The 8 films that contain tungsten in the table below were treated with PET-OMat-S in UPET, and their calculated surface energy and mean nearest-neighbour distance are listed.

| crystal | crystal structure | film | surface energy (J/m²) | mean nearest-neighbour distance (Å) |
|---|---|---|---|---|
| MgWO4(001) | P2/c | 7.4 Å | 1.3 | 1.88 |
| Ag4WO4(001) | I4/mmm | 7.3 Å | 0.3 | 2.12 |
| VCo2WSi2(010) | Pmc2_1 | 6.8 Å | 2.8 | 2.34 |
| WP2(010) | Cmc2_1 | 22.3 Å | 1.2 | 2.28 |
| NiW3(111) | Cu3Au type | 6.7 Å | 2.8 | 2.70 |
| VWO4(010) | Cmmm | 6.9 Å | 0.8 | 1.96 |
| WMo2(110) | I4/mmm | 11.1 Å | 2.9 | 2.67 |
| ZnWO4(001) | P2/c | 5.0 Å | 0.7 | 1.83 |

Of the crystals considered, NiW3(111) has the largest mean nearest-neighbour distance, at 2.70 Å, whereas ZnWO4(001), at 1.83 Å, has the smallest. Broadly speaking, the surface energy follows the mean nearest-neighbour distance: where one is larger, the other is usually higher. The comparison of Ag4WO4(001) with MgWO4(001) runs counter to this trend. Although Ag4WO4(001) has the larger mean nearest-neighbour distance of the two (2.12 Å against 1.88 Å), its surface energy is lower (0.3 J/m² against 1.3 J/m²).